**Results for films that contain cobalt: surface energy and mean nearest-neighbour distance**

Here you find 10 films that contain cobalt. For each of them, the surface energy and mean nearest-neighbour distance were calculated with MACE-MPA-0 in MACE, and the table shows the results.

\begin{tabular}{lrrrr}
\hline
crystal & crystal structure & film & surface energy (J/m²) & mean nearest-neighbour distance (Å) \\
\hline
Co2Cu3(001) & Immm & 12.6 Å & 2.9 & 2.4809 \\
CoNiSi2(100) & P2\_1 & 8.9 Å & 2.0 & 2.2731 \\
Ta2Co(101) & I4/mcm & 3.8 Å & 2.7 & 2.4794 \\
CoPt(101) & P4/mmm & 6.5 Å & 1.8 & 2.6073 \\
BeCo(110) & CsCl type & 5.5 Å & 2.8 & 2.2052 \\
Fe2Co3(001) & I4/mmm & 14.2 Å & 2.5 & 2.4237 \\
VCoP2(11-20) & P6\_3/mmc & 8.2 Å & 1.8 & 2.2409 \\
Co3IrRu(110) & I4mm & 7.4 Å & 2.5 & 2.4314 \\
CoNiRu(010) & Pmm2 & 12.5 Å & 2.5 & 2.4654 \\
ThGa4Co(110) & Cmcm & 11.9 Å & 1.2 & 2.5377 \\
\hline
\end{tabular}

In this table, the surface energy and the mean nearest-neighbour distance show no clear relation. Of all crystals in the table, CoPt(101) has the largest mean nearest-neighbour distance (2.6073 Å), and BeCo(110) has the smallest mean nearest-neighbour distance (2.2052 Å).